**Computed values for crystals of four elements: effective hole mass and formation energy**

Calculations with PBEsol in VASP 6.6.1 give the effective hole mass and formation energy of the 10 crystals of four elements listed in the table below. The mean atomic mass needs no calculation of this kind, since the formula determines it.

| crystal | hole mass (mₑ) | formation energy (eV/atom) | mean atomic mass (u) |
|---|---|---|---|
| YAl2In2N5 (I-4m2) | 0.7 | -0.8031 | 44.3 |
| MgSnPb3S5 (I4mm) | 0.2 | -0.6743 | 92.5 |
| Mg5TeSeS3 (R3m) | 0.4 | -1.2181 | 42.4 |
| In4CdP4Se (R3m) | 0.1 | -0.2639 | 77.5 |
| CsLuTi2O6 (Amm2) | 1.5 | -2.9560 | 50.0 |
| Al4GaAs2P3 (R3m) | 0.3 | -0.4857 | 42.0 |
| Mg3Zn5SeS7 (P3m1) | 0.4 | -1.0054 | 44.0 |
| ZrHf2TiO8 (C2/m) | 2.2 | -3.3984 | 52.0 |
| Al2GaBN4 (I-42m) | 0.6 | -1.1123 | 23.8 |
| Zn2AlCuTe4 (I-42m) | 0.2 | -0.3469 | 91.5 |

The highest formation energy in the table belongs to In4CdP4Se (-0.2639 eV/atom), the lowest to ZrHf2TiO8 (-3.3984 eV/atom). A larger effective hole mass mostly goes together with a lower formation energy in this table, although some crystals depart from this. YAl2In2N5 is an exception: its effective hole mass is larger than that of Mg5TeSeS3 (0.7 mₑ against 0.4 mₑ), yet its formation energy is higher, -0.8031 eV/atom against -1.2181 eV/atom.